The volume per atom, band gap and density of 9 crystals of space group Cm have been calculated with r2SCAN, using VASP. The results are collected in the following table.

| crystal | volume per atom (Å³) | band gap (eV) | density (g/cm³) |
|---|---|---|---|
| In3Cu5O4 | 15.83 | 0.0 | 6.348 |
| W2MoC3 | 10.44 | 0.0 | 13.251 |
| Ge2Sn3 | 30.16 | 0.0 | 5.521 |
| Hf3Nb4C3N4 | 11.39 | 0.0 | 10.403 |
| ScHfVW2Mo | 17.68 | 0.0 | 11.551 |
| Mg3ZnCd2Te6 | 33.28 | 1.9 | 4.693 |
| Al5GaP6 | 20.45 | 1.9 | 2.643 |
| Mg5CdTe6 | 33.99 | 2.6 | 4.070 |
| LaLu5ScAlO12 | 13.25 | 4.4 | 8.006 |

Of all entries, Mg5CdTe6 has the largest volume per atom, at 33.99 Å³, while W2MoC3 has the smallest, at 10.44 Å³. A tendency is seen for the volume per atom to fall as the density rises: a higher density mostly goes with a smaller volume per atom. One exception is given by ScHfVW2Mo, whose density (11.551 g/cm³) is higher than that of LaLu5ScAlO12 (8.006 g/cm³) while its volume per atom (17.68 Å³) is larger than that of LaLu5ScAlO12 (13.25 Å³). ScHfVW2Mo is the denser of the two, although its volume per atom is larger. This is explained by its heavier atoms: the mean atomic mass is 123.00 u for ScHfVW2Mo, against 63.88 u for LaLu5ScAlO12. Since density is the mean atomic mass divided by the volume per atom, the higher mass outweighs the larger volume. A deviation of the same kind is observed for Mg3ZnCd2Te6 relative to Al5GaP6. The density of Mg3ZnCd2Te6 is higher, at 4.693 g/cm³ against 2.643 g/cm³, but a larger volume per atom is obtained for it (33.28 Å³ against 20.45 Å³). The atoms of Mg3ZnCd2Te6 are heavier on average than those of Al5GaP6, with a mean atomic mass of 94.06 u against 32.54 u. This is why Mg3ZnCd2Te6 is the denser of the two even though its volume per atom is larger, density being the mean atomic mass divided by the volume per atom.